Using MACE with MACE-MPA-0, the volume per atom and lattice parameter c were calculated for 13 crystals with the wurtzite structure, and the results are collected in the table below. It should be said that the mean atomic mass is taken from the formula and not from the calculations.

```
crystal  volume per atom (Å³)  mean atomic mass (u)   c (Å)
ZrC                     15.16                 51.62  4.7264
AgH                     11.47                 54.44  5.2419
ZnO                     12.42                 40.69  5.3188
BP                      11.79                 20.89  5.3335
ZnS                     20.27                 48.72  6.3113
GaP                     20.99                 50.35  6.3921
MgS                     23.19                 28.18  6.4816
CuSe                    21.24                 71.26  6.5562
CuI                     28.18                 95.22  7.0811
GaSb                    29.72                 95.74  7.1348
HgSe                    31.08                139.78  7.2484
LiI                     33.67                 66.92  7.4734
MgTe                    34.48                 75.95  7.5126
```

Crystals with a larger volume per atom mostly have a larger lattice parameter c as well, although this is a tendency and not a strict rule. ZrC and BP go against this tendency. ZrC has the larger volume per atom of the two (15.16 Å³ against 11.79 Å³), but its lattice parameter c (4.7264 Å) is smaller than that of BP (5.3335 Å). The largest lattice parameter c is found for MgTe and the smallest for ZrC, with values of 7.5126 Å and 4.7264 Å.